Calculated longitudinal speed of sound and elastic constant C44 of crystals of space group P4/mmm

In what follows, 12 crystals of space group P4/mmm are compared by their longitudinal speed of sound and elastic constant C44, all calculated with PBEsol in VASP.

| crystal | longitudinal speed of sound (km/s) | C44 (GPa) |
|---|---|---|
| Al5InN6 | 9.66 | 231.3 |
| ScAl2InN4 | 8.84 | 185.9 |
| CaTaNO2 | 7.34 | 97.0 |
| TiAl2Cu | 6.97 | 102.6 |
| TiNbAl2Ru4 | 6.60 | 110.7 |
| BaZr2PbO6 | 6.28 | 70.4 |
| Mn2CoNi | 6.06 | 114.9 |
| Cd3BN3 | 4.79 | 20.7 |
| MgTaPt2 | 4.43 | 118.8 |
| BaSrH4 | 4.23 | 22.1 |
| HfIr | 4.17 | 72.5 |
| HgCdTe2 | 3.18 | 16.1 |

The longitudinal speed of sound ranges from 3.18 km/s for HgCdTe2 to 9.66 km/s for Al5InN6. Broadly, the longitudinal speed of sound and the elastic constant C44 move in the same direction: the higher the one, the higher the other, with some exceptions. One exception is CaTaNO2: its longitudinal speed of sound is higher than that of MgTaPt2 (7.34 km/s against 4.43 km/s), yet its elastic constant C44, 97.0 GPa, is lower than that of MgTaPt2, 118.8 GPa. Cd3BN3 and HfIr likewise run against the tendency, since Cd3BN3 combines a higher longitudinal speed of sound (4.79 km/s versus 4.17 km/s for HfIr) with an elastic constant C44 of 20.7 GPa, which is lower than the 72.5 GPa found for HfIr. On average, the longitudinal speed of sound is 8.02 km/s for the 4 crystals that contain aluminium, against 5.06 km/s for the rest.